A table of density and band gap for crystals of space group C2/c

Below are the density and band gap of 10 crystals of space group C2/c, obtained from r2SCAN calculations in VASP 6.6.1.

```
crystal    density (g/cm³)  band gap (eV)
Pd3Ir               14.422           0.00
Hf4CN3              13.592           0.00
PtP2                 8.439           0.25
PdP2                 5.537           0.56
NiP2                 4.562           0.58
SrCa2Te3             4.438           2.02
CuSi2SnO6            4.347           0.50
Sc2Ge2O7             4.181           5.05
MgVF5                3.309           0.99
K2CO3                2.466           4.64
```

The lowest density, 2.466 g/cm³, belongs to K2CO3, and the highest, 14.422 g/cm³, to Pd3Ir. Crystals with a higher density tend to have a smaller band gap.

One departure from this trend concerns NiP2 and CuSi2SnO6. Although the density of NiP2 is higher (4.562 g/cm³ versus 4.347 g/cm³), its band gap is larger (0.58 eV versus 0.50 eV). Along the series NiP2 4.562 g/cm³, PdP2 5.537 g/cm³, PtP2 8.439 g/cm³, only one element changes, moving down a group, and the density rises at each step.